Table of density and lattice parameter a for crystals of space group Imm2 that contain arsenic

Calculated values, HSE06 in VASP: density and lattice parameter a for 8 crystals of space group Imm2 that contain arsenic, one row per crystal.

| crystal | density (g/cm³) | a (Å) |
|---|---|---|
| Al2BAs3 | 4.110 | 3.756 |
| Al2GaAs3 | 4.217 | 4.012 |
| AlGa2As2P | 4.369 | 3.963 |
| Al2Ga3As5 | 4.629 | 4.015 |
| Ga3Sb2As5 | 4.921 | 3.953 |
| Ga2BAs2P | 4.945 | 3.688 |
| Ga3In2As5 | 5.406 | 4.128 |
| TaNbAs2 | 10.264 | 3.424 |

I checked whether the lattice parameter a tracks the density, and in this set it does not in any clear way. Of all rows, Ga3In2As5 shows the largest lattice parameter a, at 4.128 Å. The smallest lattice parameter a belongs to TaNbAs2, at 3.424 Å.